Results for crystals that contain lanthanum: formation energy, density and mean nearest-neighbour distance

The table below lists the formation energy, density and mean nearest-neighbour distance of 11 crystals that contain lanthanum, calculated with SevenNet-0+D3(BJ) in SevenNet. The mean atomic mass in the table is not a calculated result but follows directly from the chemical formula.

```
crystal    structure  formation energy (eV/atom)  density (g/cm³)  mean nearest-neighbour distance (Å)  mean atomic mass (u)
La2ZrPbO6     P2_1/c                     -2.9400             6.80                                2.225                 67.22
LaLuO3          R-3c                     -3.6540             8.27                                2.213                 72.38
KLaHf2O6      P4/mmm                     -3.4158             7.58                                2.209                 63.10
Ba2LaTaO6        R-3                     -3.2175             7.04                                2.195                 69.05
KLaSn2O6      P4/mmm                     -2.2605             6.26                                2.193                 51.14
Ba2LaNbO6       Amm2                     -2.9901             5.63                                2.156                 60.25
LaScPbO4        I4mm                     -2.8701             7.28                                2.145                 65.01
La2ScTaO7       Cmmm                     -3.2809             6.54                                2.139                 55.97
La4GaCuO8       C2/m                     -2.8421             6.97                                2.117                 58.35
La2YAlO6         R-3                     -3.4528             6.20                                2.055                 48.97
LaAl2BiO6      I-42m                     -2.8299             7.66                                2.020                 49.78
```

The mean nearest-neighbour distance ranges from 2.020 Å for LaAl2BiO6 to 2.225 Å for La2ZrPbO6. Ordering the crystals by mean atomic mass shows that the mean nearest-neighbour distance mostly follows. Those with a higher mean atomic mass usually have a larger mean nearest-neighbour distance. The trend does not hold for all pairs. The mean atomic mass of LaScPbO4 is higher than that of KLaSn2O6 (65.01 u against 51.14 u), but its mean nearest-neighbour distance is smaller (2.145 Å against 2.193 Å).